Point defects in crystals that contain boron: calculated change in volume per atom and distance to the site's neighbours

The table contains 7 point defects in crystals that contain boron. For each crystal it shows the change in volume per atom and distance to the site's neighbours, calculated with PET-MAD-S 1.6 in UPET 0.3.1.

```
crystal  crystal structure                                                              defect  change in volume (%)  mean distance to neighbours (Å)
YB2                 P6/mmm                                          La-doped, cell of 24 atoms                  1.85                             2.80
ReB2              P6_3/mmc                                                               25% P                 12.40                             1.98
TiB                   Pnma                                           P-doped, cell of 32 atoms                  1.52                             1.98
InBAsN                P3m1                                                               25% S                  6.80                             1.92
MgB2                P6/mmm                                           P-doped, cell of 72 atoms                  1.71                             1.92
WB4                   Immm  C-doped, +1.5% biaxial strain in the (001) plane, cell of 40 atoms                 -0.14                             1.87
MoB4                  Immm                                           C-doped, cell of 25 atoms                 -0.37                             1.85
```

The change in volume per atom is largest for ReB2 with 25% P, at 12.40 %, and smallest for C-doped MoB4, at -0.37 %. As a rule of thumb for this table, the larger the distance to the site's neighbours, the larger the change in volume per atom. Not every pair of crystals follows it. P-doped TiB and InBAsN with 25% S do not follow this tendency. P-doped TiB has the larger distance to the site's neighbours (1.98 Å against 1.92 Å), but its change in volume per atom is smaller (1.52 % against 6.80 %).